## Values of volume per atom and density for crystals that contain arsenic

Values of volume per atom and density are given for 12 crystals that contain arsenic. They were obtained from PET-OMat-S calculations run in UPET.

```
crystal               volume per atom (Å³)  density (g/cm³)
K8ZnHgAs2P2 (Pm)                      37.1             2.53
CdSnAsP (R3m)                         28.1             4.97
In8AsP7 (Fmm2)                        26.8             4.68
AlGaIn2As4 (R3m)                      26.6             4.88
AlGa2In2As5 (R3m)                     26.1             4.91
LaGaAs (I-4m2)                        24.2             6.48
Ga4In2As3P3 (P1)                      24.1             4.75
LaNi2As2 (P4/nmm)                     17.2             7.83
Nb2W2As3P5 (Cm)                       16.5             7.82
Ti3Mn3InAs (Amm2)                     15.4             6.73
Fe2Cu2AsP (P4mm)                      12.5             7.64
Cr2PbAs2H2O10 (C2/m)                  12.0             5.08
```

- A larger volume per atom mostly goes with a lower density in these crystals.
- An exception is LaNi2As2: its volume per atom is larger than that of Cr2PbAs2H2O10 (17.2 Å³ against 12.0 Å³), yet its density is higher (7.83 g/cm³ against 5.08 g/cm³).
- Although its volume per atom is larger, LaNi2As2 is denser than Cr2PbAs2H2O10. The reason is the mean atomic mass, which is 81 u for LaNi2As2 and 37 u for Cr2PbAs2H2O10.
- Extremes of density: maximum 7.83 g/cm³ (LaNi2As2), minimum 2.53 g/cm³ (K8ZnHgAs2P2).